Calculated values of minimum optical phonon frequency, bulk modulus and isotopically pure lattice thermal conductivity at 300 K for crystals that contain indium

For 18 crystals that contain indium, the minimum optical phonon frequency, bulk modulus and isotopically pure lattice thermal conductivity at 300 K were calculated with PET-OMat-S, using UPET 0.3.1. The results are collected in the following table.

```
crystal             min. optical phonon at Γ (cm⁻¹)  bulk modulus (GPa)  lattice thermal conductivity at 300 K, single isotopes (W/(m K))
AlIn2Sb2P (I-4m2)                                46               47.93                                                                14
ScIn2N3 (Immm)                                  126              168.43                                                                 9
Al2In3P5 (I-4m2)                                 58               67.66                                                                25
AlGaInAs3 (P3m1)                                 44               57.18                                                                16
Ga2InSb3 (Imm2)                                  44               41.43                                                                11
ScIn2Cu3O6 (C2/m)                                63              122.93                                                                12
Y2ScInN4 (R-3m)                                  90              163.44                                                                 7
Ga3InSb2As2 (P3m1)                               35               47.72                                                                14
AlIn2As2P (Cm)                                   60               57.02                                                                17
In7As6P (R3m)                                    25               49.41                                                                18
MgAlInO4 (R3m)                                  118              154.15                                                                18
ScInN2 (I-42d)                                  131              125.49                                                                33
MgGaInO4 (Imma)                                  92              139.60                                                                12
AlIn5As3P3 (P3m1)                                31               55.51                                                                19
Al3Ga2InP6 (P3m1)                                45               74.44                                                                29
GaInP2 (P3m1)                                    60               65.53                                                                41
In2BP3 (I-4m2)                                   57               79.05                                                                10
Ga2InAsP2 (P3m1)                                 51               63.61                                                                28
```

The values of the bulk modulus were scattered without a clear pattern when set against the isotopically pure lattice thermal conductivity at 300 K.